# Table of band gap, lattice parameter a and transverse speed of sound for crystals of space group P-43m

The table lists 11 crystals of space group P-43m. For each, it gives the band gap, lattice parameter a and transverse speed of sound. All values were calculated with AM05 in VASP 6.6.1.

| crystal | band gap (eV) | a (Å) | transverse speed of sound (km/s) |
|---|---|---|---|
| Be4SO3 | 2.5 | 4.097 | 6.3 |
| Si7Ge | 0.3 | 5.467 | 4.7 |
| B4SbAs3 | 0.9 | 4.894 | 4.5 |
| B4Sb3As | 0.8 | 5.121 | 4.0 |
| Be4Se3O | 1.5 | 4.818 | 3.9 |
| Si3Ge5 | 0.3 | 5.596 | 3.6 |
| SiGe7 | 0.2 | 5.668 | 3.2 |
| Be4Te3O | 0.0 | 5.182 | 3.0 |
| In4Sb3P | 0.0 | 6.377 | 2.1 |
| Zn3CdTe4 | 1.0 | 6.197 | 1.9 |
| CdHg3Te4 | 0.0 | 6.540 | 1.4 |

The lattice parameter a and the transverse speed of sound tend to move in opposite directions. A larger lattice parameter a usually comes with a lower transverse speed of sound. Si7Ge and Be4Se3O break this trend. Si7Ge has the larger lattice parameter a of the two, 5.467 Å against 4.818 Å. Yet its transverse speed of sound is higher: 4.7 km/s against 3.9 km/s. The top value of the transverse speed of sound belongs to Be4SO3: 6.3 km/s. The bottom value belongs to CdHg3Te4: 1.4 km/s. With AM05, calculated band gaps tend to fall below measured values.